## Current results on mean nearest-neighbour distance and band gap for crystals of space group Fddd

This report covers 12 crystals of space group Fddd. For each of them I calculated the mean nearest-neighbour distance and band gap with r2SCAN in VASP, and the table gives the values.

| crystal | mean nearest-neighbour distance (Å) | band gap (eV) |
|---|---|---|
| Rb2Pd3Te4 | 2.913 | 0.6 |
| Rb2Pd3Se4 | 2.737 | 1.1 |
| Mg2Cu | 2.659 | 0.0 |
| Mo | 2.644 | 0.0 |
| HfSi2 | 2.627 | 0.0 |
| Al2Ru | 2.569 | 0.2 |
| Cs2LiVS4 | 2.539 | 1.9 |
| Rb2LiVS4 | 2.502 | 1.9 |
| K2LiVS4 | 2.467 | 1.8 |
| V | 2.422 | 0.0 |
| Co2B | 2.103 | 0.0 |
| SiO2 | 1.607 | 6.4 |

The mean nearest-neighbour distance ranges from 1.607 Å for SiO2 to 2.913 Å for Rb2Pd3Te4. In this table, the band gap and the mean nearest-neighbour distance show no clear connection.